# Crystals of space group Cm: band gaps

The band gaps in this table were calculated for 17 crystals of space group Cm with HSE06@PBE. The calculations were run in GPAW. Structural relaxation had been done earlier, with PBEsol. The mean atomic mass is taken from the formula of each crystal, not from the calculations.

```json
[
  {"crystal": "GaAlN2", "mean atomic mass (u)": 31.18, "band gap (eV)": 4.245},
  {"crystal": "Al2GaInS6", "mean atomic mass (u)": 43.09, "band gap (eV)": 2.475},
  {"crystal": "MgZnCd2O4", "mean atomic mass (u)": 47.31, "band gap (eV)": 1.852},
  {"crystal": "Al3Ga2As3P2", "mean atomic mass (u)": 50.71, "band gap (eV)": 2.113},
  {"crystal": "SrHfTaNbO8", "mean atomic mass (u)": 55.66, "band gap (eV)": 4.971},
  {"crystal": "HfSiC2", "mean atomic mass (u)": 57.65, "band gap (eV)": 1.502},
  {"crystal": "AlGa4BAs6", "mean atomic mass (u)": 63.85, "band gap (eV)": 0.745},
  {"crystal": "Ga3InAs2P2", "mean atomic mass (u)": 66.97, "band gap (eV)": 1.513},
  {"crystal": "Si3Ge3Sn2", "mean atomic mass (u)": 67.45, "band gap (eV)": 0.697},
  {"crystal": "Mg5HgTe2Se3S", "mean atomic mass (u)": 70.52, "band gap (eV)": 2.239},
  {"crystal": "Cd4SeS3", "mean atomic mass (u)": 78.10, "band gap (eV)": 1.833},
  {"crystal": "Cd4HgS5", "mean atomic mass (u)": 81.05, "band gap (eV)": 1.647},
  {"crystal": "RbKY2Cd2As4", "mean atomic mass (u)": 82.69, "band gap (eV)": 1.384},
  {"crystal": "Cd6Te2SeS3", "mean atomic mass (u)": 92.07, "band gap (eV)": 1.352},
  {"crystal": "Cd3TeSe2", "mean atomic mass (u)": 103.80, "band gap (eV)": 1.060},
  {"crystal": "Cd8Te6SeS", "mean atomic mass (u)": 110.99, "band gap (eV)": 1.165},
  {"crystal": "Bi3SbTe3S3", "mean atomic mass (u)": 122.77, "band gap (eV)": 1.086}
]
```

Taken as a whole, the table shows a tendency for the band gap to be smaller in crystals whose mean atomic mass is higher. For Cd4HgS5 (mean atomic mass 81.05 u, band gap 1.647 eV) and AlGa4BAs6 (mean atomic mass 63.85 u, band gap 0.745 eV), the tendency fails: the higher mean atomic mass belongs to Cd4HgS5, yet its band gap is larger. The band gap is largest for SrHfTaNbO8 and smallest for Si3Ge3Sn2, with values of 4.971 eV and 0.697 eV.

Calculations of this kind do not show whether all of these crystals can be made, and some of them exist only on paper.